## Calculated band gap, effective hole mass, volume per atom and effective electron mass for crystals that contain magnesium

We used VASP 6.6.1 with PBEsol to calculate the band gap, effective hole mass, volume per atom and effective electron mass of 9 crystals that contain magnesium, and the table summarizes what came out.

\begin{tabular}{lrrrr}
\hline
crystal & band gap (eV) & hole mass (mₑ) & volume per atom (Å³) & electron mass (mₑ) \\
\hline
Na2Mg2SbP (P4mm) & 0.79 & 0.5 & 24.04 & 0.204 \\
Mg2AlTlBr8 (Cmmm) & 0.97 & 0.5 & 28.90 & 0.488 \\
MgZnCd2Te3S (P1) & 1.07 & 0.2 & 29.61 & 0.108 \\
CaMgSe2 (P4/mmm) & 1.29 & 0.3 & 23.02 & 0.276 \\
MgZn5Se3S3 (P3m1) & 1.55 & 0.3 & 21.38 & 0.142 \\
Mg3Pb5O8 (Imm2) & 2.12 & 2.2 & 18.75 & 0.569 \\
Mg5Zn2O7 (Immm) & 2.49 & 1.6 & 9.46 & 0.310 \\
Mg4SiGe3N8 (P1) & 3.12 & 1.7 & 11.48 & 0.274 \\
MgHfAl2O6 (Imm2) & 3.93 & 1.3 & 9.47 & 1.003 \\
\hline
\end{tabular}

On the whole, crystals with a larger volume per atom tend to have a smaller band gap, although the trend is not without exceptions. MgZnCd2Te3S and Na2Mg2SbP go against this tendency: with a volume per atom of 29.61 Å³, MgZnCd2Te3S exceeds Na2Mg2SbP (24.04 Å³) in this respect, yet its band gap, 1.07 eV, is larger than that of Na2Mg2SbP, 0.79 eV.